## The density, lattice parameter a and formation energy of crystals of space group Pnma that contain nickel

This table lists the density, lattice parameter a and formation energy of 7 crystals of space group Pnma that contain nickel. All values were calculated with r2SCAN in VASP.

```
crystal  density (g/cm³)   a (Å)  formation energy (eV/atom)
YAl3Ni             4.382  8.1143                      -0.644
NiSi               6.057  5.1296                      -0.478
ZrNiSi             6.634  6.4681                      -0.942
TiNiGe             7.224  6.2303                      -0.713
NiGe               8.214  5.3359                      -0.278
Ni3B               8.469  5.1496                      -0.247
TaNiB2            11.435  5.9987                      -0.663
```

The formation energy and the lattice parameter a tend to move in opposite directions in this table. A crystal with a higher formation energy will most often have a smaller lattice parameter a. A few may break the pattern. The trend does not hold for every pair. Compare YAl3Ni with TiNiGe. The formation energy of YAl3Ni is -0.644 eV/atom, that of TiNiGe is -0.713 eV/atom. But the lattice parameter a of YAl3Ni is larger, at 8.1143 Å against 6.2303 Å. Start with the extremes. Ni3B has the highest formation energy in the table, at -0.247 eV/atom. ZrNiSi has the lowest, at -0.942 eV/atom.